## Screening results: electronic permittivity, mean nearest-neighbour distance, band gap and birefringence for crystals of space group P3m1

We ran PBE calculations in VASP 6.6.1 for 12 crystals of space group P3m1. The table gives the resulting electronic permittivity, mean nearest-neighbour distance, band gap and birefringence for each of them.

| crystal | electronic relative permittivity | mean nearest-neighbour distance (Å) | band gap (eV) | birefringence, extraordinary less ordinary index |
|---|---|---|---|---|
| RbKGeF6 | 2.03 | 2.0897 | 5.77 | -0.0176 |
| KTiTlF6 | 2.65 | 2.1352 | 3.86 | -0.0342 |
| YScO3 | 4.76 | 2.1717 | 3.58 | -0.0691 |
| MgS | 4.02 | 2.4643 | 3.37 | 0.0055 |
| Zr2TiPb3O9 | 6.41 | 2.0865 | 2.85 | -0.1028 |
| LuAlO3 | 3.73 | 1.9305 | 2.81 | -0.0992 |
| BaZr2TiPb2O9 | 6.25 | 2.1394 | 2.59 | -0.0906 |
| Ba2Zr2TiPbO9 | 5.80 | 2.1719 | 2.56 | -0.0695 |
| ZrHfSiO6 | 5.53 | 2.0009 | 2.48 | 0.0361 |
| BaSr2Ti2SnO9 | 5.46 | 2.1459 | 2.45 | -0.0251 |
| ScBN2 | 7.62 | 1.6981 | 2.07 | -0.1685 |
| Al3As2P | 9.04 | 2.4307 | 1.42 | -0.0033 |

There is a general tendency for a larger band gap to come with a lower electronic permittivity, with some exceptions. Compare Zr2TiPb3O9 with BaSr2Ti2SnO9: the band gap is larger for Zr2TiPb3O9 (2.85 eV against 2.45 eV), while the electronic permittivity is higher (6.41 against 5.46). Al3As2P stands out with the highest electronic permittivity in the table (9.04), and RbKGeF6 has the lowest electronic permittivity (2.03).